### Calculated surface energy and minimum direct gap for films with (001) faces

Calculated data: surface energy and minimum direct gap of 10 films with (001) faces. Method: LDA. Program: VASP 6.6.1.

```
crystal	crystal structure	film	surface energy (J/m²)	minimum direct gap (eV)
RbF(001)	rock salt	8.2 Å	0.234	5.23
MgO(001)	rock salt	12.5 Å	1.170	3.80
BaCO3(001)	Pnma	8.9 Å	0.645	3.64
ZrHfO4(001)	P2_1/c	10.7 Å	1.670	3.51
Ba2SnO4(001)	I4/mmm	6.6 Å	0.627	2.59
Ta2O5(001)	C2/m	13.8 Å	1.060	2.23
TiO2(001)	I4_1/amd	11.8 Å	1.360	1.79
PbS(001)	rock salt	11.7 Å	0.299	1.04
AgTcO4(001)	I4_1/a	8.3 Å	0.384	1.04
PdAs2(001)	Pa-3	6.0 Å	1.013	0.29
```

No clear trend connects minimum direct gap with surface energy for these crystals. The 7 crystals that contain oxygen have a mean surface energy of 0.988 J/m². The others have a mean surface energy of 0.515 J/m².